# Overview of bulk modulus, elastic constant C11 and mean nearest-neighbour distance in crystals of space group Fm-3m that contain fluorine

For 8 crystals of space group Fm-3m that contain fluorine, the bulk modulus, elastic constant C11 and mean nearest-neighbour distance were calculated with MACE-MPA-0 in MACE 0.3.16. The results are given below.

```
crystal	bulk modulus (GPa)	C11 (GPa)	mean nearest-neighbour distance (Å)
ZrNiF6	83.9	194	2.0127
ZrMnF6	82.4	174	2.0560
ZrCoF6	81.7	164	2.0436
ZrZnF6	78.0	159	2.0429
K2NaCrF6	40.0	81	2.1973
Cs2NaMoF6	37.9	59	2.3687
Cs2TlMoF6	25.6	56	2.4434
Cs2NaCrF6	35.4	53	2.2633
```

Ranked by bulk modulus, the crystals largely fall in the reverse order in mean nearest-neighbour distance, but the match is not exact. The tendency does not hold for ZrMnF6 and ZrZnF6. Although ZrMnF6 has a higher bulk modulus (82.4 GPa against 78.0 GPa), its mean nearest-neighbour distance is larger (2.0560 Å against 2.0429 Å).